Below are calculated values of maximum shift of a host atom, defect formation energy and outward shift of the neighbours for 13 nitrogen vacancies in crystals that contain nitrogen. All calculations used MACE-MPA-0 in MACE 0.3.16.

```
crystal     crystal structure                                                     defect  max. shift of a host atom (Å)  defect formation energy (eV)  mean outward shift of neighbours (Å)
MgGeN2                   P3m1                 N vacancy (next to 1 Ge), cell of 35 atoms                           0.23                         1.061                                -0.231
ZrHf2Sn3N8                 P1                  N vacancy (site 5 of 8), cell of 27 atoms                           0.23                         1.075                                -0.205
GaAlN2                   P3m1                 N vacancy (next to 4 Ga), cell of 31 atoms                           0.10                         3.368                                -0.082
MgSiN2                  I-42d                                N vacancy, cell of 31 atoms                           0.06                         4.529                                -0.060
TaWMoN3                  P3m1         N vacancy (next to 3 Ta and 3 W), cell of 23 atoms                           0.10                         2.158                                -0.053
BaCuN                    C2/c                  N vacancy (site 2 of 2), cell of 35 atoms                           0.15                         1.805                                -0.048
Ta2W2CN                  P2/m                                N vacancy, cell of 23 atoms                           0.05                         2.034                                -0.016
Si3Ge3N8                 R-3m        N vacancy (next to 2 Ge and 2 Si), cell of 27 atoms                           0.19                         2.966                                -0.007
ScAlIn2N4                Cmmm  N vacancy (next to 1 Al, 4 In and 1 Sc), cell of 31 atoms                           0.25                         1.685                                 0.000
MgHf3N4                 Pm-3m        N vacancy (next to 4 Hf and 2 Mg), cell of 31 atoms                           0.05                         3.844                                 0.021
Hf2N2O                 I4/mmm                                N vacancy, cell of 24 atoms                           0.10                         4.306                                 0.027
Zr3HfN4                  C2/m        N vacancy (next to 2 Hf and 4 Zr), cell of 31 atoms                           0.06                         3.142                                 0.037
Ti3CN2                  P-3m1                                N vacancy, cell of 23 atoms                           0.07                         3.030                                 0.060
```

The defect formation energy is highest for the N vacancy in MgSiN2, at 4.529 eV, and lowest for the N vacancy in MgGeN2, at 1.061 eV. Sorting by maximum shift of a host atom shows a tendency: a larger maximum shift of a host atom is usually paired with a lower defect formation energy. Compare the N vacancy in Hf2N2O and the N vacancy in Ta2W2CN. The maximum shift of a host atom is 0.10 Å for the N vacancy in Hf2N2O and 0.05 Å for the N vacancy in Ta2W2CN, and the defect formation energy is 4.306 eV for the N vacancy in Hf2N2O and 2.034 eV for the N vacancy in Ta2W2CN. The crystal with the larger maximum shift of a host atom thus has the higher defect formation energy, against the tendency.

Conventions: neutral defects, atoms exchanged with the pure elements.